Calculated band gaps of crystals of space group I4/mmm

In the table that follows, 10 crystals of space group I4/mmm are listed together with their band gaps. These values were not measured but calculated, with r2SCAN+rVV10 in VASP. All structures used here had first been relaxed with PBEsol. The column with the mean atomic mass did not come from the calculations but from the formulas.

```
crystal	mean atomic mass (u)	band gap (eV)
Na3Li2F5	18	7.354
SrLi2Nb2O7	33	1.993
Al2Fe	37	0.346
Na3In2F5	39	1.858
Sr2ZnN2	54	1.103
Nd2PdO4	66	0.000
MnCo4Ni2Pt	75	0.000
GdRu2Ge2	101	0.000
In2AgSn2	115	0.000
Co2Ir2Ru	121	0.000
```

As a tendency, the band gap decreased across the table as the mean atomic mass increased. An exception was found in Na3In2F5 and Al2Fe. Although the mean atomic mass was higher for Na3In2F5 (39 u) than for Al2Fe (37 u), the band gap of Na3In2F5 was larger: 1.858 eV against 0.346 eV.